Calculations with LDA in GPAW were carried out for 6 crystals with the fluorite structure. The table gives the resulting Fermi velocity, density of states near the Fermi level and elastic constant C12.

<table>
<tr><th>crystal</th><th>mean Fermi velocity (×10⁵ m/s)</th><th>DOS within 0.2 eV of the Fermi level (states/eV per atom)</th><th>C12 (GPa)</th></tr>
<tr><td>CoSi2</td><td>7.7</td><td>0.3</td><td>168.97</td></tr>
<tr><td>NiSi2</td><td>6.7</td><td>0.3</td><td>145.53</td></tr>
<tr><td>VO2</td><td>1.5</td><td>0.6</td><td>139.41</td></tr>
<tr><td>PdGe2</td><td>8.7</td><td>0.4</td><td>117.45</td></tr>
<tr><td>SiGe2</td><td>11.8</td><td>0.5</td><td>70.52</td></tr>
<tr><td>GeSn2</td><td>9.7</td><td>0.4</td><td>50.90</td></tr>
</table>

At the two ends of the range in elastic constant C12 are GeSn2, with 50.90 GPa, and CoSi2, with 168.97 GPa. A higher elastic constant C12 mostly goes together with a lower Fermi velocity in this table.

Not every pair follows the trend, however. CoSi2 has a higher elastic constant C12 than VO2, with 168.97 GPa compared with 139.41 GPa, but its Fermi velocity of 7.7 ×10⁵ m/s is higher than the 1.5 ×10⁵ m/s of VO2. Averaged over the 3 crystals that contain germanium, the elastic constant C12 is 79.62 GPa. For the others, the average is 151.30 GPa.